This table holds calculated formation energy and mean nearest-neighbour distance for 10 crystals of space group P-6m2. The method was PBEsol, and the program was Quantum ESPRESSO 7.5.

```json
[
  {"crystal": "HfTiN2", "formation energy (eV/atom)": -1.8513, "mean nearest-neighbour distance (Å)": 2.168},
  {"crystal": "ZrHf2NbN4", "formation energy (eV/atom)": -1.7524, "mean nearest-neighbour distance (Å)": 2.223},
  {"crystal": "Cu3SeS2", "formation energy (eV/atom)": -0.1961, "mean nearest-neighbour distance (Å)": 2.238},
  {"crystal": "Ti4AlAsC2", "formation energy (eV/atom)": -0.8672, "mean nearest-neighbour distance (Å)": 2.269},
  {"crystal": "Ge3Sn", "formation energy (eV/atom)": 0.0521, "mean nearest-neighbour distance (Å)": 2.496},
  {"crystal": "CuSi3", "formation energy (eV/atom)": 0.2690, "mean nearest-neighbour distance (Å)": 2.592},
  {"crystal": "Sc2GaInSe6", "formation energy (eV/atom)": -0.9003, "mean nearest-neighbour distance (Å)": 2.616},
  {"crystal": "CuSn4As3", "formation energy (eV/atom)": 0.1280, "mean nearest-neighbour distance (Å)": 2.696},
  {"crystal": "AgSi3", "formation energy (eV/atom)": 0.3625, "mean nearest-neighbour distance (Å)": 2.725},
  {"crystal": "CaYMg4", "formation energy (eV/atom)": -0.0964, "mean nearest-neighbour distance (Å)": 3.169}
]
```

Broadly, mean nearest-neighbour distance rises with formation energy. The tendency fails for CuSi3 and CaYMg4: formation energy 0.2690 eV/atom against -0.0964 eV/atom, mean nearest-neighbour distance 2.592 Å against 3.169 Å. The crystal with the higher formation energy, CuSi3, has the smaller mean nearest-neighbour distance. CaYMg4 has the largest mean nearest-neighbour distance in the table, 3.169 Å. The smallest belongs to HfTiN2, with 2.168 Å.